Values of shear modulus, Debye temperature, maximum zone-centre phonon frequency without LO shift and longitudinal speed of sound for 15 crystals of four elements follow. They were calculated with MACE-MPA-0 in MACE 0.3.16.

```
crystal	structure	shear modulus (GPa)	elastic Debye temperature (K)	max. phonon at Γ, no LO shift (cm⁻¹)	longitudinal speed of sound (km/s)
La2Si3N4O3	P-42_1m	81	572	1013	7.35
Y2SiGeO7	Cm	50	478	957	6.78
Cd2MoSiO6	Fm-3m	49	409	828	6.28
Mg4SiGe3N8	P1	61	577	780	7.55
ZnAlNO	Pca2_1	74	602	719	7.54
Mg2SiSnN4	I-4	74	601	700	7.58
Nb2WCN2	P-6m2	110	489	567	6.50
ZrHf3PC3	Pmmm	136	497	560	6.10
Zr2Hf3TiN6	Cm	134	532	515	6.61
Zr2HfCN2	I4mm	165	611	512	7.28
Mg2Cd2SeS3	P3m1	16	237	342	4.41
Zn2Cd2TeS3	P3m1	16	208	296	3.77
LiCrAsI	P3m1	15	211	272	3.38
AlNiCuAg	P4mm	40	317	268	4.61
NiCu2Ag3Sn2	Pmm2	24	209	170	3.54
```

Zr2HfCN2 has the highest Debye temperature (611 K), Zn2Cd2TeS3 the lowest Debye temperature (208 K). Longitudinal speed of sound and Debye temperature tend to rise together. Mg4SiGe3N8 is an exception: its longitudinal speed of sound is higher than that of Zr2HfCN2 (7.55 km/s against 7.28 km/s), yet its Debye temperature is lower (577 K against 611 K). Likewise, Y2SiGeO7 has a higher longitudinal speed of sound than ZrHf3PC3 (6.78 km/s against 6.10 km/s), and its Debye temperature (478 K) is nonetheless lower than that of ZrHf3PC3 (497 K). The 7 crystals that contain nitrogen have a mean Debye temperature of 569 K, the others one of 321 K.